### Crystals of space group Cm that contain selenium, calculated band gaps

The table below lists the band gaps of 14 crystals of space group Cm that contain selenium, as calculated with r2SCAN+rVV10 in VASP 6.6.1. Prior to these calculations, all structures were relaxed with r2SCAN. Unlike the other columns, the mean atomic mass was not calculated but derived from the formula.

```
crystal        mean atomic mass (u)  band gap (eV)
CdCu2SiSeO3                      49            0.0
CaMg5Se6                         53            3.2
Ca5MgSe6                         58            3.4
Mg2Ge2Te3Se2S                    77            0.3
Mg2Ge2Te3Se3                     81            0.0
CdCu2SiTe3Se                     91            0.6
GaAgTeSe                         96            0.0
Mg2PbTe2Se                       98            1.4
ZnCd5Te3Se3                     104            0.8
Zn2PbTe2Se                      112            0.7
Cd2PbTe2Se                      128            1.1
Cd2Hg3Te3Se2                    137            0.0
Cd2Pb3Te3Se2                    139            1.2
ZnHg5Te3Se3                     141            0.0
```

Taken together, the 11 crystals that contain tellurium give a mean band gap of 0.6 eV, the remaining ones a mean of 2.2 eV. No clear relation between the mean atomic mass and the band gap is seen in this table.

Whether each of these crystals can actually be made is not established by such calculations. Some are known only on paper.